## Table of effective electron mass and band gap for crystals that contain tin

Below are calculated effective electron mass and band gap for 9 crystals that contain tin. Method: PBE, program: VASP.

| crystal | structure | electron mass (mₑ) | band gap (eV) |
|---|---|---|---|
| Zr2PtSnS8 | C2/c | 0.73 | 0.7 |
| PtSn3S8 | R-3m | 0.53 | 1.0 |
| KYSn2O6 | P4/mmm | 0.20 | 1.2 |
| HfZn2SnN4 | Pc | 0.21 | 1.2 |
| Cs2SnPbICl5 | Pmmm | 0.26 | 1.2 |
| K2Sn2O3 | R-3m | 0.31 | 1.2 |
| In2GeSnO7 | Cm | 0.21 | 1.5 |
| Zr3Si4SnS2O14 | Pm | 0.77 | 1.7 |
| Si5SnC6 | R3 | 0.40 | 2.4 |

I don't see any clear relation between effective electron mass and band gap in this table. For the 3 crystals that contain sulfur, the effective electron mass averages 0.68 mₑ. The others average 0.27 mₑ.